## Band gaps of crystals that contain tin, calculated values

This entry collects the band gaps of 10 crystals that contain tin. The values are results of LAK calculations performed with VASP. These calculations start from structures that had been relaxed with PBEsol. Unlike the other columns, the mean atomic mass requires no calculation, being fixed by the formula.

| crystal | structure | mean atomic mass (u) | band gap (eV) |
|---|---|---|---|
| Si5Sn3C4 | P3m1 | 45.4 | 0.0 |
| BaAl2SnO6 | P4/mmm | 40.6 | 0.0 |
| CoCuAgSn | F-43m | 87.3 | 0.0 |
| MnCoSn2 | Heusler | 87.8 | 0.0 |
| CdSnS2 | P4/mmm | 73.8 | 0.0 |
| Si2Sn | Cm | 58.3 | 0.5 |
| Si7SnC8 | P3m1 | 25.7 | 1.5 |
| SnSe2 | I-42d | 92.2 | 1.8 |
| Hf2SnPbO6 | P4/mmm | 77.9 | 2.7 |
| HfSnPb2O6 | P4mm | 80.8 | 3.1 |

Taking separately the 3 crystals that contain oxygen, one obtains a mean band gap of 1.9 eV. The remaining crystals give 0.5 eV. The values of the band gap and those of the mean atomic mass vary independently of one another, as far as this table shows.

Whether each of these crystals can actually be prepared is not established by such calculations. Some are known only as theoretical structures.